# Calculated maximum shift of a host atom and defect formation energy of barium vacancies

This table gives calculated maximum shift of a host atom and defect formation energy for 7 barium vacancies. The method is MACE-MPA-0, and the program is MACE 0.3.16.

| crystal | crystal structure | defect | max. shift of a host atom (Å) | defect formation energy (eV) |
|---|---|---|---|---|
| BaSrCl4 | P4/mmm | Ba vacancy, cell of 23 atoms | 0.270 | 9.433 |
| Ba2TiSnO6 | Fm-3m | Ba vacancy, cell of 29 atoms | 0.136 | 8.000 |
| BaZrO3 | Cmmm | Ba vacancy, +0.8% biaxial strain in the (110) plane, cell of 29 atoms | 0.164 | 7.830 |
| Ba2NaOsO6 | Fm-3m | Ba vacancy, cell of 29 atoms | 0.152 | 6.032 |
| Ba3HfNb2O9 | P4/mmm | Ba vacancy (site 2 of 2), cell of 29 atoms | 0.051 | 2.673 |
| Ba2NaTa3O9 | P-3m1 | Ba vacancy, cell of 29 atoms | 0.146 | 1.442 |
| Ba3P4 | Fdd2 | Ba vacancy (site 2 of 2), cell of 27 atoms | 0.206 | 0.688 |

Knowing the maximum shift of a host atom of a crystal here says little about its defect formation energy. The highest defect formation energy belongs to the Ba vacancy in BaSrCl4 (9.433 eV), the lowest defect formation energy to the Ba vacancy in Ba3P4 (0.688 eV). Neutral defects only. The reference for exchanged atoms is the pure elements.